This table holds calculated mean nearest-neighbour distance, maximum zone-centre phonon frequency without LO shift, minimum optical phonon frequency and band gap for 9 crystals of space group P-4m2. The method was LDA, and the program was the unnamed code.

| crystal | mean nearest-neighbour distance (Å) | max. phonon at Γ, no LO shift (cm⁻¹) | min. optical phonon at Γ (cm⁻¹) | band gap (eV) |
|---|---|---|---|---|
| MgZnO2 | 1.95 | 553.56 | 185.1 | 2.04 |
| CaHfNi2C2 | 1.98 | 926.33 | 136.4 | 0.00 |
| LuTaO4 | 2.06 | 679.47 | −144.5 | 2.01 |
| AlInP2 | 2.40 | 420.07 | 98.5 | 1.45 |
| GaAlAs2 | 2.43 | 373.52 | 84.3 | 1.02 |
| MgZnSe2 | 2.45 | 312.10 | 70.2 | 1.76 |
| Zr3HfS8 | 2.52 | 377.20 | −59.7 | 0.67 |
| Ti2Pt2SiGe | 2.52 | 345.30 | 114.6 | 0.87 |
| MgZnTe2 | 2.65 | 281.21 | 51.6 | 1.54 |

In most cases, where the maximum zone-centre phonon frequency without LO shift is higher, the mean nearest-neighbour distance is smaller. The trend fails for Zr3HfS8 against MgZnSe2. Maximum zone-centre phonon frequency without LO shift: 377.20 cm⁻¹ and 312.10 cm⁻¹. Mean nearest-neighbour distance: 2.52 Å and 2.45 Å. The mean nearest-neighbour distance of Zr3HfS8 is larger despite the higher maximum zone-centre phonon frequency without LO shift. Of all entries, MgZnTe2 shows the largest mean nearest-neighbour distance, 2.65 Å. At the other end is MgZnO2, with 1.95 Å. A negative frequency in this table stands for an imaginary frequency. An imaginary frequency means that the structure is not stable in this form.